# Mean nearest-neighbour distance, formation energy and band gap for a set of crystals that contain chlorine

This section collects mean nearest-neighbour distance, formation energy and band gap for 6 crystals that contain chlorine. The values are results of revPBE+D3(BJ) calculations carried out with SIESTA 5.4.2.

| crystal | structure | mean nearest-neighbour distance (Å) | formation energy (eV/atom) | band gap (eV) |
|---|---|---|---|---|
| RbClO3 | R3m | 1.85 | −0.77 | 4.764 |
| Rb2ICl | P4/mmm | 3.57 | −2.15 | 3.702 |
| CsKCd2Cl6 | Fm-3m | 2.85 | −1.69 | 1.939 |
| Cs2AgSbCl6 | Fm-3m | 2.91 | −1.58 | 1.427 |
| CsKAgSbCl6 | F-43m | 2.89 | −1.51 | 1.384 |
| K2AgSbCl6 | Fm-3m | 2.88 | −1.45 | 1.340 |

At the upper end of the mean nearest-neighbour distance column stands Rb2ICl with 3.57 Å. At the lower end stands RbClO3 with 1.85 Å. When the crystals are compared pairwise, the one with the higher formation energy mostly has the smaller mean nearest-neighbour distance. Not every pair follows the rule. For CsKAgSbCl6 the formation energy is −1.51 eV/atom and for CsKCd2Cl6 it is −1.69 eV/atom, yet the mean nearest-neighbour distance of CsKAgSbCl6 (2.89 Å) is larger than that of CsKCd2Cl6 (2.85 Å).